**Computed density and band gap for a set of crystals that contain selenium**

This step of the workflow collects the density and band gap of 6 crystals that contain selenium, each calculated with r2SCAN using VASP.

```
crystal,structure,density (g/cm³),band gap (eV)
AlGaIn2Te3Se,Immm,6.1,0.000
Co4Se3S5,R3,6.0,0.000
Hg7SeS6,Imm2,7.5,0.000
BeCdSeS,P3m1,4.6,1.555
Li2MgSnSe4,Pc,3.8,2.384
Rb2SeCl6,Fm-3m,3.0,2.670
```

Looking at the density column, Hg7SeS6 comes out on top with 7.5 g/cm³ and Rb2SeCl6 at the bottom with 3.0 g/cm³. In this table, a larger band gap mostly goes along with a lower density. If only the 3 crystals that contain sulfur are considered, the mean density is 6.0 g/cm³. The remaining crystals give a mean of 4.3 g/cm³.